**Crystals that contain carbon: density and mean nearest-neighbour distance**

For 17 crystals that contain carbon, we collect here the density and mean nearest-neighbour distance as obtained from r2SCAN calculations carried out in the unnamed plane-wave code. The mean atomic mass listed in the table follows from the formula alone and was not computed.

```
crystal      structure  mean atomic mass (u)  density (g/cm³)  mean nearest-neighbour distance (Å)
Ge2C3             R-3m                  36.3             5.62                                1.788
SiC               P3m1                  20.0             3.22                                1.885
ZrSiC2          P6_3mc                  35.8             4.45                                1.954
VC           rock salt                  31.5             5.88                                2.072
Si4Ge3Sn4C5         Pm                  54.1             5.29                                2.080
Si8GeSnC2           Cm                  36.7             3.47                                2.129
HfC             P6_3mc                  95.3            10.11                                2.154
ZrTi3C4           Cmmm                  35.4             5.38                                2.192
HfWMoC3           P3m1                  82.4            12.47                                2.201
HfTa2CN2          P3m1                  96.7            14.42                                2.211
TaNbC2           Fd-3m                  74.5            11.05                                2.229
ZrNbCN            P4mm                  52.5             7.43                                2.243
Hf3TaC4         P4/mmm                  95.6            13.12                                2.269
Ti6AlSnC2        Fm-3m                  45.7             5.13                                2.273
Zr3HfCN3          Amm2                  63.3             8.62                                2.280
TiWSiC            Pmm2                  68.0             8.53                                2.288
W2SiC           P4/mmm                 101.9            13.00                                2.345
```

The density ranges from 3.22 g/cm³ for SiC to 14.42 g/cm³ for HfTa2CN2. On the whole, the mean atomic mass is higher where the density is higher, although the trend is not strict. Among the departures from this tendency is VC. Its density of 5.88 g/cm³ exceeds the 3.47 g/cm³ of Si8GeSnC2, whereas its mean atomic mass (31.5 u) is lower than the 36.7 u found for Si8GeSnC2. Density is the mean atomic mass divided by the volume per atom, so heavier atoms can be offset by a larger volume. This is what happens for Si8GeSnC2, whose volume per atom is 17.56 Å³, compared with 8.90 Å³ for VC, making Si8GeSnC2 the less dense crystal.